The following table contains the change in volume per atom and distance to the site's neighbours of 11 point defects in crystals that contain titanium. All values are calculated, using PBE in the unnamed code.

| crystal | crystal structure | defect | change in volume (%) | mean distance to neighbours (Å) |
|---|---|---|---|---|
| TiZnIr2 | Heusler | 7.69% W | 0.4 | 2.6467 |
| Li2TiCoO4 | C2/m | 12.5% Ni | 0.0 | 2.1161 |
| TiSi | Pnma | 12.5% V | −1.5 | 2.5914 |
| La4Ti3O12 | R-3 | Hf-doped, cell of 38 atoms | −1.4 | 2.1383 |
| TiZn3AgP4 | P-43m | Te-doped, cell of 36 atoms | 1.3 | 2.8103 |
| TiO2 | Pnnm | 3.12% H, −1.5% biaxial strain in the (100) plane | 0.2 | 2.1063 |
| Ti2CdPb | Pmmm | Mg-doped, cell of 32 atoms | 0.0 | 3.0166 |
| Ti3NbSi8 | Cm | Mo-doped, cell of 24 atoms | 0.0 | 2.6694 |
| TiRu2WO8 | Cmm2 | 6.25% F | 1.4 | 2.1848 |
| ZrTi3Si4 | Pm | Mg-doped, cell of 32 atoms | 1.1 | 2.7036 |
| La2Ti2O7 | Fd-3m | Sr-doped, cell of 44 atoms | 0.2 | 2.3102 |

Of the crystals in the table, Mg-doped Ti2CdPb has the largest distance to the site's neighbours (3.0166 Å) and TiO2 with 3.12% H the smallest (2.1063 Å). Comparing the change in volume per atom with the distance to the site's neighbours across the table reveals no clear pattern. Of the crystals in the table, 5 contain oxygen. Their mean distance to the site's neighbours is 2.1711 Å, while that of the other crystals is 2.7397 Å.